**Density, density of states near the Fermi level, mean nearest-neighbour distance and Fermi velocity of crystals of three elements**

Below are 11 crystals of three elements. For each, the table gives density, density of states near the Fermi level, mean nearest-neighbour distance and Fermi velocity as calculated with PBEsol in Quantum ESPRESSO 7.5.

| crystal | density (g/cm³) | DOS within 0.2 eV of the Fermi level (states/eV per atom) | mean nearest-neighbour distance (Å) | mean Fermi velocity (×10⁵ m/s) |
|---|---|---|---|---|
| NbVN2 (P-6m2) | 7.466 | 0.2 | 2.11 | 2.5 |
| V2AlC (R3m) | 5.002 | 0.5 | 2.18 | 3.2 |
| Zr2TiAl (P4/mmm) | 5.539 | 1.0 | 2.99 | 3.4 |
| NaHgF2 (R-3m) | 6.773 | 0.3 | 2.24 | 3.6 |
| Cd2BiCl (R3m) | 5.722 | 0.2 | 2.79 | 4.0 |
| TiInCu2 (Heusler) | 8.264 | 0.5 | 2.66 | 4.5 |
| NiCu2Ag (P-3m1) | 9.727 | 0.5 | 2.51 | 5.4 |
| Ni2AgGe (Heusler) | 9.737 | 0.6 | 2.55 | 5.7 |
| HgCdTe2 (P4/mmm) | 8.709 | 0.5 | 2.99 | 7.1 |
| NbW2Mo (P4mm) | 14.479 | 0.4 | 2.74 | 7.6 |
| NaAu2Sb (Heusler) | 11.317 | 0.3 | 2.95 | 7.7 |

A higher density mostly goes with a higher Fermi velocity in this table. An example that breaks the trend is NbVN2, whose density of 7.466 g/cm³ is higher than the 5.539 g/cm³ of Zr2TiAl, but whose Fermi velocity of 2.5 ×10⁵ m/s is lower than the 3.4 ×10⁵ m/s of Zr2TiAl. Density ranges from 5.002 g/cm³ for V2AlC to 14.479 g/cm³ for NbW2Mo.